For 10 crystals that contain phosphorus we calculated the transverse speed of sound and Young's modulus with r2SCAN+rVV10, using the unnamed code. The results are collected in the table below.

\begin{tabular}{lrr}
\hline
crystal & transverse speed of sound (km/s) & Young's modulus (GPa) \\
\hline
BP (zinc blende) & 7.6 & 390.5 \\
RuP2 (Pnnm) & 5.0 & 370.3 \\
Li2MnCoP2 (P-4m2) & 3.7 & 134.3 \\
Al4As3P (Amm2) & 3.7 & 116.5 \\
MgSiP2 (I-42d) & 4.0 & 95.9 \\
MgSiAsP (I2\_12\_12\_1) & 3.4 & 88.8 \\
In3As2P (Imm2) & 2.4 & 78.5 \\
Ba3BPO3 (P6\_3/mmc) & 2.6 & 77.2 \\
AlInBiP (R3m) & 2.2 & 70.7 \\
Al3In3Bi3As2P (Cm) & 2.1 & 67.8 \\
\hline
\end{tabular}

Sorting by Young's modulus and by transverse speed of sound gives broadly similar orders, since crystals with a higher Young's modulus tend to have a higher transverse speed of sound. Li2MnCoP2 and MgSiP2 go against this tendency. The Young's modulus of Li2MnCoP2 (134.3 GPa) is higher than that of MgSiP2 (95.9 GPa), yet its transverse speed of sound (3.7 km/s) is lower than the transverse speed of sound of MgSiP2 (4.0 km/s). The Young's modulus spans a range from 67.8 GPa for Al3In3Bi3As2P up to 390.5 GPa for BP. The mean Young's modulus is 72.3 GPa among the 3 crystals that contain indium and 181.9 GPa among those that do not.